# Minimum direct gap and density in crystals that contain germanium

Below you find the minimum direct gap and density of 11 crystals that contain germanium. None of these values were measured. They were calculated with r2SCAN in VASP. The column with the mean atomic mass needs no calculation. You can get it from the formula alone.

```
crystal                minimum direct gap (eV)  mean atomic mass (u)  density (g/cm³)
Si4GeC5 (Imm2)                           1.708                  24.5            3.827
Si5Ge (P-6m2)                            1.155                  35.5            2.878
LiAlGe (half-Heusler)                    1.958                  35.5            3.342
Ca2CdGeO5 (Pmm2)                         2.229                  38.4            3.190
ZnCdGe4O10 (Amm2)                        2.467                  39.3            5.765
MgCdGe2O4 (P4mm)                         1.352                  43.2            4.789
WGeO4 (Pnna)                             1.435                  53.4            6.736
Si2Ge3 (R-3m)                            0.965                  54.8            4.195
SiGe3 (Imm2)                             0.417                  61.5            4.633
BaGaGeH (P3m1)                           0.552                  70.2            5.479
GeSnSe2 (Cmc2_1)                         0.475                  87.3            5.556
```

There is a tendency in the table. Crystals with a larger minimum direct gap generally show a lower mean atomic mass. It holds for most crystals, but not necessarily for all. Not every crystal follows this trend. Compare ZnCdGe4O10 with Si4GeC5. ZnCdGe4O10 has the larger minimum direct gap of the two, 2.467 eV against 1.708 eV. Yet its mean atomic mass is higher, 39.3 u against 24.5 u. Let us start with the minimum direct gap. ZnCdGe4O10 has the largest minimum direct gap in the table, at 2.467 eV. SiGe3 has the smallest, at 0.417 eV.